Calculated values of formation energy and volume per atom are reported here for 7 crystals of space group Fd-3m. They were obtained with SevenNet 0.13.0 at the SevenNet-l3i5+D3(BJ) level. Unlike the other columns, the mean atomic mass is obtained from the formula alone and not from the calculations.

```
crystal	formation energy (eV/atom)	mean atomic mass (u)	volume per atom (Å³)
Ge3N4	-0.13	39	10.07
Y2Ti2O7	-3.39	35	11.80
ScInN2	-0.97	47	12.04
Ge2Bi2O7	-1.54	61	12.11
Y2Hf2O7	-3.63	59	13.03
Sn2Bi2O7	-1.59	70	13.85
HfO2	-3.20	70	30.34
```

HfO2 shows the largest volume per atom of all entries, 30.34 Å³. At the other end of the range lies Ge3N4, with 10.07 Å³. Crystals with a larger volume per atom generally also have a higher mean atomic mass, although the trend is not without exceptions. Y2Ti2O7 and Ge3N4 depart from this trend: Y2Ti2O7 has the larger volume per atom (11.80 Å³ against 10.07 Å³), yet its mean atomic mass is lower (35 u against 39 u).